The following table gives Fermi velocity and elastic constant C33 for 9 crystals of space group P4/mmm that contain tungsten. These are calculated values, obtained with the unnamed plane-wave code at the r2SCAN level.

| crystal | mean Fermi velocity (×10⁵ m/s) | C33 (GPa) |
|---|---|---|
| Cu2PtW | 3.0 | 204 |
| Ta2PtW | 4.1 | 335 |
| TiIr2W | 4.4 | 469 |
| AlCo2W | 4.7 | 387 |
| PtWMo2 | 6.3 | 372 |
| TaNbW2 | 6.7 | 383 |
| TiWC2 | 7.3 | 784 |
| TaW2Mo | 8.1 | 484 |
| AlIr2W | 8.8 | 442 |

A higher elastic constant C33 tends to go with a higher Fermi velocity, although not in every case. TiIr2W and TaNbW2 are an exception: the elastic constant C33 of TiIr2W is higher (469 GPa against 383 GPa), but its Fermi velocity of 4.4 ×10⁵ m/s is lower than that of TaNbW2 (6.7 ×10⁵ m/s).